Mean nearest-neighbour distance, lattice parameter b and formation energy of crystals of space group Pm that contain selenium

Using GPAW at the PBE+D3(BJ) level, we calculated the mean nearest-neighbour distance, lattice parameter b and formation energy of 14 crystals of space group Pm that contain selenium. The values are listed below. The mean atomic mass is not a result of the calculations. It follows directly from the chemical formula.

```
crystal,mean nearest-neighbour distance (Å),b (Å),formation energy (eV/atom),mean atomic mass (u)
Ga2In6Te3Se5,2.64,4.06,-0.3905,100.4
TaNbW2Se3S5,2.46,3.27,-0.9248,86.6
VW3Se6S2,2.47,3.24,-0.6779,95.0
WMoSe2S2,2.44,3.21,-0.8029,83.6
SbAs3Te3Se3,2.72,3.97,-0.0739,96.6
W3MoTe7Se,2.71,3.45,-0.1606,135.0
W3MoSe8,2.54,3.28,-0.4851,106.6
ReW2MoSe8,2.53,3.25,-0.4504,106.8
ReW3Te6Se2,2.66,3.40,-0.1407,138.4
WMo3Se8,2.54,3.27,-0.5378,92.0
InSb3Te5Se,2.95,4.23,-0.1826,119.7
W2Mo2Te7Se,2.69,3.45,-0.2215,127.6
Bi2SbAsTe5Se,2.95,4.22,-0.1480,133.2
VPtSe3S,2.42,3.56,-0.5161,85.8
```

The largest lattice parameter b here is that of InSb3Te5Se, 4.23 Å, and the smallest is found for WMoSe2S2, 3.21 Å. There is a general tendency for the lattice parameter b to rise with the mean nearest-neighbour distance: a larger mean nearest-neighbour distance mostly goes with a larger lattice parameter b. WMo3Se8 and VPtSe3S go against this tendency. The mean nearest-neighbour distance is larger for WMo3Se8 (2.54 Å) than for VPtSe3S (2.42 Å), whereas the lattice parameter b of WMo3Se8, 3.27 Å, is smaller than that of VPtSe3S, 3.56 Å. The same is true of W3MoTe7Se and Ga2In6Te3Se5. With a mean nearest-neighbour distance of 2.71 Å, W3MoTe7Se sits above Ga2In6Te3Se5 at 2.64 Å, yet the lattice parameter b of W3MoTe7Se (3.45 Å) is smaller than that of Ga2In6Te3Se5 (4.06 Å). For the 3 crystals that contain antimony, the mean lattice parameter b comes to 4.14 Å. For all other crystals it is 3.40 Å.